This page collects 15 crystals that contain barium together with their density of states near the Fermi level, band gap and volume per atom, which we calculated with r2SCAN using VASP 6.6.1. Unlike the other columns, the mean atomic mass comes straight from the formula rather than from the calculations.

```
crystal           structure  mean atomic mass (u)  DOS within 0.2 eV of the Fermi level (states/eV per atom)  band gap (eV)  volume per atom (Å³)
Ba2TaPO6             P4/mmm                  58.3                                                      0.045           0.00                 13.64
Ba2ZnGeO5              Pmm2                  54.7                                                      0.099           0.00                 15.60
Ba2VBiN4               P4mm                  73.8                                                      0.157           0.00                 18.04
Ba3SnO4              I4/mmm                  74.3                                                      0.202           0.00                 19.80
BaRh2B2              I4/mmm                  73.0                                                      0.233           0.00                 17.50
BaVO3      cubic perovskite                  47.3                                                      0.305           0.00                 12.22
Ba2NbRuO6             Fm-3m                  56.5                                                      0.321           0.00                 13.46
Ba3Al2Pb2              Immm                 125.8                                                      0.328           0.00                 36.91
BaCu2As2             I4/mmm                  82.9                                                      0.458           0.00                 20.79
BaAs2                P6/mmm                  95.7                                                      0.462           0.00                 28.66
BaNa6Sb                R-3m                  49.6                                                      0.498           0.00                 37.36
BaMg2Pb              P4/mmm                  98.3                                                      0.617           0.00                 32.33
Ba3Ni                  Cmmm                 117.7                                                      0.773           0.00                 49.15
BaRh2Bi2             I4/mmm                 152.2                                                      0.953           0.00                 26.53
BaTiGe               P4/nmm                  85.9                                                      1.208           0.00                 32.63
```

Looking at the volume per atom, the values span from 12.22 Å³ for BaVO3 to 49.15 Å³ for Ba3Ni. Crystals with a larger volume per atom mostly have a higher density of states near the Fermi level as well, although the trend is not strict. The tendency does not hold for Ba2VBiN4 and Ba2NbRuO6. Although the volume per atom of Ba2VBiN4 is larger (18.04 Å³ against 13.46 Å³), its density of states near the Fermi level is lower than that of Ba2NbRuO6 (0.157 states/eV per atom against 0.321 states/eV per atom). If we separate out the 5 crystals that contain oxygen, their mean volume per atom is 14.94 Å³, against 29.99 Å³ for the remainder of the table. A similar volume per atom does not guarantee a similar density of states near the Fermi level, as BaMg2Pb and BaTiGe show. Their volume per atom values are 32.33 Å³ and 32.63 Å³, but their density of states near the Fermi level values are 0.617 states/eV per atom and 1.208 states/eV per atom. Not every crystal here is necessarily one that can be made. Calculations of this kind do not settle that question, and some entries exist only on paper.